Calculated values of minimum direct gaps for 20 crystals that contain arsenic follow. Method: SCAN, program: GPAW 26.7.0. Geometry relaxation was done separately, with PBEsol. Mean atomic mass comes from the formula, not from the calculations.

| crystal | structure | minimum direct gap (eV) | mean atomic mass (u) |
|---|---|---|---|
| Al3SbAs2 | P3m1 | 1.088 | 59 |
| AlGaIn2As4 | P3m1 | 0.281 | 78 |
| Al3As2P | P3m1 | 2.559 | 44 |
| Ga4AsP3 | P-43m | 1.532 | 56 |
| Al2InAs2P | P3m1 | 1.372 | 58 |
| Al2InSbAs2 | Imm2 | 0.869 | 73 |
| Al4AsP3 | P3m1 | 2.481 | 34 |
| Al3SbAs2 | I-4m2 | 1.523 | 59 |
| Al2GaAs2P | P3m1 | 1.779 | 51 |
| Al2BAs2P | P3m1 | 0.903 | 41 |
| Al2BAs3 | P3m1 | 0.667 | 48 |
| Ga3AsP2 | Imm2 | 1.798 | 58 |
| Ga2InAs3 | I-4m2 | 0.334 | 80 |
| Al2SbAs | P-4m2 | 0.991 | 63 |
| CaCd2As2 | P-3m1 | 0.711 | 83 |
| Al5Ga2InAs6P2 | Pm | 1.553 | 56 |
| Al2GaInAs3P | Amm2 | 0.845 | 62 |
| Al3AsP2 | I-4m2 | 2.198 | 36 |
| Mg3As2 | P-3m1 | 1.583 | 45 |
| Al2GaSbAs2 | Imm2 | 1.335 | 66 |

- Where the mean atomic mass is higher, the minimum direct gap is usually smaller.
- Ga3AsP2 and Al2BAs2P go against this: Ga3AsP2 has the higher mean atomic mass (58 u against 41 u), yet its minimum direct gap is larger, 1.798 eV against 0.903 eV.
- Averaged over the 10 crystals that contain phosphorus, the minimum direct gap is 1.702 eV. The remaining entries average 0.938 eV.
- Of all entries, Al3As2P reaches the largest minimum direct gap (2.559 eV), while AlGaIn2As4 has the smallest (0.281 eV).